The following table presents the density, volume per atom and formation energy of 9 crystals of 5 elements, as calculated with PBEsol using GPAW. Of the quantities listed, the mean atomic mass alone is taken from the formula and not from the calculations.

| crystal | structure | density (g/cm³) | volume per atom (Å³) | mean atomic mass (u) | formation energy (eV/atom) |
|---|---|---|---|---|---|
| Sc2GeTe2SeS | Imm2 | 5.0 | 24.856 | 75.5 | -1.0105 |
| Au2HgSnSe3S | Cm | 7.9 | 25.941 | 122.8 | -0.1224 |
| CsRbSnI5F | Imm2 | 4.4 | 41.211 | 110.1 | -1.3623 |
| MnIn2AgSe3S | Cm | 5.3 | 26.125 | 82.7 | -0.3301 |
| Ba4Cu4SbAsP2 | Imm2 | 6.0 | 24.548 | 88.5 | -0.7256 |
| CsRbPdBr5F | Imm2 | 4.5 | 30.597 | 82.6 | -1.2991 |
| CsRbIn2BrCl5 | Imm2 | 3.6 | 32.814 | 70.5 | -1.4623 |
| YScV2Si4S4 | I4mm | 4.2 | 15.601 | 39.7 | -0.9351 |
| Sc2NbVAl4Sb4 | C222 | 6.1 | 18.884 | 69.1 | -0.2843 |

A higher formation energy is, for the most part, accompanied by a higher density. A counterexample is provided by YScV2Si4S4 and CsRbPdBr5F. With a formation energy of -0.9351 eV/atom, YScV2Si4S4 exceeds the -1.2991 eV/atom of CsRbPdBr5F in this respect, yet its density is lower: 4.2 g/cm³, as opposed to 4.5 g/cm³ for CsRbPdBr5F.

The values of the formation energy span the interval between -1.4623 eV/atom, found for CsRbIn2BrCl5, and -0.1224 eV/atom, found for Au2HgSnSe3S. On average, the formation energy is -1.3746 eV/atom for the 3 crystals that contain rubidium and -0.5680 eV/atom for the others.